The table lists the calculated shear modulus, elastic constant C12 and formation energy of 9 crystals that contain thorium, obtained with r2SCAN in VASP.

```
crystal     structure  shear modulus (GPa)  C12 (GPa)  formation energy (eV/atom)
ThOs2Ge2       I4/mmm                83.73     141.02                       -0.52
ThIr2     cubic Laves                80.43     179.13                       -0.89
ThRu2Ge2       I4/mmm                77.87     144.52                       -0.75
ThNCl          P4/nmm                44.74      60.96                       -2.47
ThAg2          P6/mmm                37.00      75.47                       -0.17
ThAs        CsCl type                35.90      69.64                       -1.26
ThSbTe         P4/nmm                35.87      63.70                       -1.22
ThSn3      Cu3Au type                30.01      60.95                       -0.42
ThPb3      Cu3Au type                18.89      57.03                       -0.33
```

ThNCl has the lowest formation energy (-2.47 eV/atom), and ThAg2 the highest (-0.17 eV/atom). Across the table, shear modulus does not follow formation energy in any evident way.